Computed minimum optical phonon frequency, maximum zone-centre phonon frequency without LO shift, density and mean nearest-neighbour distance, crystals that contain manganese

Below are minimum optical phonon frequency, maximum zone-centre phonon frequency without LO shift, density and mean nearest-neighbour distance of 12 crystals that contain manganese. All values come from PET-OMat-S calculations run in UPET 0.3.1.

| crystal | structure | min. optical phonon at Γ (cm⁻¹) | max. phonon at Γ, no LO shift (cm⁻¹) | density (g/cm³) | mean nearest-neighbour distance (Å) |
|---|---|---|---|---|---|
| Zr3Mn | P4/mmm | 76 | 199.70 | 6.97 | 2.860 |
| Ca3Mn2O8 | R-3m | −116 | 871.03 | 3.56 | 1.842 |
| MnPdS2 | Pmm2 | 42 | 361.90 | 4.85 | 2.329 |
| NbMnB | Fmmm | −240 | 651.32 | 7.59 | 2.318 |
| MnZn3 | Cu3Au type | 157 | 253.48 | 8.06 | 2.635 |
| Mn2CoAuP2 | Pmn2_1 | 14 | 413.98 | 8.86 | 2.295 |
| MnPd6O8 | Fm-3m | −254 | 477.58 | 7.53 | 2.127 |
| Mn2GaInNi4 | R-3m | 88 | 238.08 | 8.48 | 2.482 |
| LaMnTlMoO6 | F-43m | −202 | 743.88 | 7.27 | 2.139 |
| MnGaPt | half-Heusler | 161 | 187.69 | 9.98 | 2.585 |
| Mn3PtRu2Sb3 | P3m1 | 28 | 200.81 | 8.95 | 2.619 |
| MgMnGe | P4/nmm | 123 | 279.32 | 5.17 | 2.582 |

The minimum optical phonon frequency ranges from −254 cm⁻¹ for MnPd6O8 to 161 cm⁻¹ for MnGaPt. Where the minimum optical phonon frequency is higher, the maximum zone-centre phonon frequency without LO shift is lower in most cases.

The comparison between Ca3Mn2O8 and MnPd6O8 breaks the pattern. The minimum optical phonon frequency is −116 cm⁻¹ for Ca3Mn2O8 and −254 cm⁻¹ for MnPd6O8, but the maximum zone-centre phonon frequency without LO shift of Ca3Mn2O8, 871.03 cm⁻¹, is higher than the 477.58 cm⁻¹ found for MnPd6O8. A further exception: MnZn3 has the higher minimum optical phonon frequency (157 cm⁻¹ against 76 cm⁻¹), yet its maximum zone-centre phonon frequency without LO shift is higher than that of Zr3Mn (253.48 cm⁻¹ against 199.70 cm⁻¹). Crystals that contain oxygen, 3 in all, show a mean minimum optical phonon frequency of −191 cm⁻¹. For the others the mean is 50 cm⁻¹. Imaginary frequencies appear in the table as negative values, and their presence means the structure is not stable in this form.